# Crystals of space group I4/m that contain oxygen: band gap, lattice parameter a and maximum atomic spin moment

These are my LDA results from VASP 6.6.1 for 8 crystals of space group I4/m that contain oxygen, listing the band gap, lattice parameter a and maximum atomic spin moment of each.

```
crystal    band gap (eV)  a (Å)  max. spin moment of an atom (μB)
MnAlBi2O6           0.00  5.207                               3.4
AlFeBi2O6           0.00  5.239                               0.9
Sr2CuWO6            0.00  5.308                               0.4
AlRuBi2O6           0.00  5.341                               0.6
Sr2NiWO6            0.33  5.456                               1.5
Sr2CoWO6            0.00  5.466                               0.9
Sr2HfRuO6           0.00  5.564                               1.3
Sr2RuPbO6           0.00  5.620                               1.5
```

I get the largest lattice parameter a for Sr2RuPbO6, 5.620 Å, and the smallest lattice parameter a for MnAlBi2O6, 5.207 Å. As far as I can tell, the lattice parameter a doesn't follow the maximum atomic spin moment here, in either direction. The 5 crystals that contain strontium have a mean lattice parameter a of 5.483 Å, the others one of 5.262 Å.